The table lists the lattice parameter c, formation energy, mean nearest-neighbour distance and density of 7 crystals of the NiAs type, calculated with RPBE in SIESTA.

| crystal | c (Å) | formation energy (eV/atom) | mean nearest-neighbour distance (Å) | density (g/cm³) |
|---|---|---|---|---|
| HfN | 5.7131 | −1.40 | 2.323 | 12.84 |
| NbN | 5.6164 | −1.16 | 2.229 | 8.12 |
| ZrC | 5.3154 | −0.78 | 2.366 | 6.48 |
| NbP | 6.7446 | −0.95 | 2.560 | 6.33 |
| GaAs | 6.4437 | −0.01 | 2.753 | 5.76 |
| NiSi | 4.8528 | −0.32 | 2.381 | 5.44 |
| SiC | 4.7940 | 0.57 | 2.054 | 3.84 |

In most cases, the density is lower where the formation energy is higher. One case against the trend: for ZrC the formation energy is −0.78 eV/atom and the density is 6.48 g/cm³, for NbP the formation energy is −0.95 eV/atom and the density is 6.33 g/cm³. The higher formation energy here comes with the higher density. Of all entries, HfN shows the highest density (12.84 g/cm³) and SiC the lowest density (3.84 g/cm³).